### Crystals that contain tungsten and their density and volume per atom

For each of 10 crystals that contain tungsten, the density and volume per atom were calculated using PBE+D3(BJ) as implemented in GPAW, and the results are collected in the following table.

| crystal | structure | density (g/cm³) | volume per atom (Å³) |
|---|---|---|---|
| V2W2SeS7 | Pm | 6.2 | 17.2 |
| ZrWSeS3 | P3m1 | 6.3 | 19.9 |
| WMoS4 | P2/m | 6.6 | 17.0 |
| W2MoS6 | Cm | 7.0 | 17.3 |
| TaNbW2Se3S5 | Pm | 7.6 | 19.0 |
| NbWTe2SeS | P3m1 | 8.2 | 21.8 |
| WMoTe2SeS | P3m1 | 8.5 | 21.0 |
| TaWSe4 | Pmmn | 9.2 | 20.5 |
| W2Se3S | P-6m2 | 9.2 | 19.2 |
| WTeSe | P3m1 | 9.7 | 22.2 |

WTeSe shows the largest volume per atom of all entries, 22.2 Å³. At the other end of the range lies WMoS4, with 17.0 Å³. As a rule, though not in every case, the density is higher for crystals whose volume per atom is larger.

A comparison of NbWTe2SeS and W2Se3S runs against this tendency. NbWTe2SeS has the larger volume per atom of the two (21.8 Å³ against 19.2 Å³), while its density (8.2 g/cm³) is lower than that of W2Se3S (9.2 g/cm³). The same departure from the trend is seen for ZrWSeS3 and W2MoS6: the volume per atom is larger for ZrWSeS3 (19.9 Å³) than for W2MoS6 (17.3 Å³), but the density of ZrWSeS3 (6.3 g/cm³) is lower than that of W2MoS6 (7.0 g/cm³). Density follows directly from the mean atomic mass and the volume per atom: dividing the former (in u) by the latter (in Å³) and multiplying by 1.6605 yields g/cm³. TaNbW2Se3S5 and W2Se3S have almost the same volume per atom (19.0 Å³ and 19.2 Å³) but clearly different values of density (7.6 g/cm³ and 9.2 g/cm³).